Computed mean nearest-neighbour distance and surface energy of films that contain germanium

Listed here are 10 films that contain germanium with their mean nearest-neighbour distance and surface energy. These are calculated values, obtained with PET-OMat-S in UPET, not measurements.

| crystal | crystal structure | film | mean nearest-neighbour distance (Å) | surface energy (J/m²) |
|---|---|---|---|---|
| NaGeN(11-20) | P6_3mc | 4.7 Å | 2.03 | 0.66 |
| TaGe2Sb(11-20) | R3m | 5.5 Å | 2.66 | 0.69 |
| Ge5Pb(001) | C2/m | 9.8 Å | 2.57 | 0.83 |
| GeO2(100) | P4_2/mnm | 6.6 Å | 1.87 | 0.83 |
| PtGe2(010) | Pnnm | 15.5 Å | 2.53 | 0.91 |
| LaCu2Ge2(100) | I4/mmm | 8.5 Å | 2.57 | 1.21 |
| TiGe2(010) | Fddd | 10.7 Å | 2.63 | 1.28 |
| Ni2Ge(10-10) | P6_3/mmc | 3.5 Å | 2.37 | 1.52 |
| CoMoGe2(100) | P2_1 | 9.6 Å | 2.38 | 1.75 |
| Ta3Si5Ge(001) | C2 | 13.3 Å | 2.58 | 2.01 |

The mean nearest-neighbour distance ranges from 1.87 Å for GeO2(100) to 2.66 Å for TaGe2Sb(11-20). For these crystals the mean nearest-neighbour distance and the surface energy appear unrelated, at least in any way that is clear from the table. The mean nearest-neighbour distance hardly differs between LaCu2Ge2(100) and Ta3Si5Ge(001), at 2.57 Å and 2.58 Å. Their surface energies, 1.21 J/m² and 2.01 J/m², differ clearly.